The table below lists the calculated mean nearest-neighbour distance, elastic constant C13, transverse speed of sound and longitudinal speed of sound of 12 crystals of space group R-3m, obtained with PET-MAD-S 1.6 in UPET.

| crystal | mean nearest-neighbour distance (Å) | C13 (GPa) | transverse speed of sound (km/s) | longitudinal speed of sound (km/s) |
|---|---|---|---|---|
| Zr2Hf2C3N | 2.2956 | 124.5 | 4.0 | 6.644 |
| ZrV3C4 | 2.1328 | 143.8 | 5.3 | 8.725 |
| V2SiC | 2.1600 | 122.2 | 4.5 | 7.837 |
| Zr5C2N3 | 2.3069 | 128.3 | 4.7 | 7.788 |
| Ta2Nb2WC5 | 2.2173 | 191.5 | 3.4 | 6.052 |
| MgSn2P2 | 2.6839 | 25.2 | 2.5 | 4.139 |
| GaIn4N5 | 2.2718 | 98.4 | 3.3 | 6.158 |
| Ti3PtS8 | 2.4124 | 23.2 | 2.7 | 4.627 |
| Tl2CS | 2.6129 | 56.7 | 1.8 | 3.602 |
| RbLuF4 | 2.2840 | 34.4 | 2.2 | 4.100 |
| YHfC2 | 2.3865 | 82.1 | 3.5 | 5.812 |
| ScZrN2 | 2.2707 | 116.4 | 5.2 | 8.513 |

The largest mean nearest-neighbour distance in the table belongs to MgSn2P2 (2.6839 Å), and the smallest to ZrV3C4 (2.1328 Å). Broadly, crystals with a higher longitudinal speed of sound tend to have a smaller mean nearest-neighbour distance. Still, there are departures from the trend, such as Zr5C2N3 and Ta2Nb2WC5. Here Zr5C2N3 has the higher longitudinal speed of sound, at 7.788 km/s against 6.052 km/s, while its mean nearest-neighbour distance is larger, at 2.3069 Å against 2.2173 Å.